For 7 crystals of space group I4/m that contain sulfur we computed the volume per atom, density and formation energy with r2SCAN in VASP, and the results are collected in the table.

<table>
<tr><th>crystal</th><th>volume per atom (Å³)</th><th>density (g/cm³)</th><th>formation energy (eV/atom)</th></tr>
<tr><td>Ag4TeS5</td><td>19.408</td><td>6.155</td><td>-0.0458</td></tr>
<tr><td>In6TeSe2S12</td><td>25.389</td><td>4.233</td><td>-0.4665</td></tr>
<tr><td>In6Te2SeS12</td><td>26.021</td><td>4.278</td><td>-0.4857</td></tr>
<tr><td>Nb5S4</td><td>17.254</td><td>6.339</td><td>-1.0319</td></tr>
<tr><td>Ti5S4</td><td>16.473</td><td>4.117</td><td>-1.4265</td></tr>
<tr><td>Mg5TeS4</td><td>19.298</td><td>3.247</td><td>-1.4766</td></tr>
<tr><td>Sr2CuSO6</td><td>10.996</td><td>5.540</td><td>-1.8771</td></tr>
</table>

In6Te2SeS12 has the largest volume per atom in the table, at 26.021 Å³, and Sr2CuSO6 has the smallest volume per atom, at 10.996 Å³. If you compare two crystals from the table, the one with the higher formation energy usually also has the larger volume per atom. An example that breaks the trend is Ag4TeS5, which has a higher formation energy than In6Te2SeS12 (-0.0458 eV/atom and -0.4857 eV/atom) but a volume per atom that is smaller (19.408 Å³ and 26.021 Å³). The 4 crystals that contain tellurium have a mean volume per atom of 22.529 Å³, the others one of 14.908 Å³.